Using VASP 6.6.1 with PBEsol, we obtained the maximum atomic spin moment and change in volume per atom of 10 point defects in crystals that contain scandium, listed below.

```
crystal    crystal structure                                                            defect  max. spin moment of an atom (μB)  change in volume (%)
Y2ScInO6                  R3                                                            25% Zn                             0.113                 -2.96
ScN                rock salt                                         V-doped, cell of 32 atoms                             0.286                 -2.12
Sc2ZnSnO6                 R3                                         V-doped, cell of 40 atoms                             0.918                 -1.48
ScFeBi2O6                 R3                                        Sn-doped, cell of 30 atoms                             3.882                 -1.24
ScTaO4                  Cmmm  P-doped, −3% biaxial strain in the (100) plane, cell of 24 atoms                             0.301                 -1.15
ScAlBi2O6                R-3                                        Pb-doped, cell of 40 atoms                             0.167                 -0.26
YScGa4N6                  Cm                                                          8.33% Zn                             0.110                  0.20
Sc2TaNbO8               Immm                                                           4.17% N                             0.482                  0.56
Sc3Al2N5                C2/m                                        Si-doped, cell of 30 atoms                             0.193                  6.05
ScAlO3                   R3c                                                          12.5% Pb                             0.259                  6.09
```

- In this table, the maximum atomic spin moment and the change in volume per atom show no clear relation.
- On average, the change in volume per atom is 3.96 % for the 3 crystals that contain aluminium and -1.17 % for the others.
- The change in volume per atom ranges from -2.96 % for Y2ScInO6 with 25% Zn to 6.09 % for ScAlO3 with 12.5% Pb.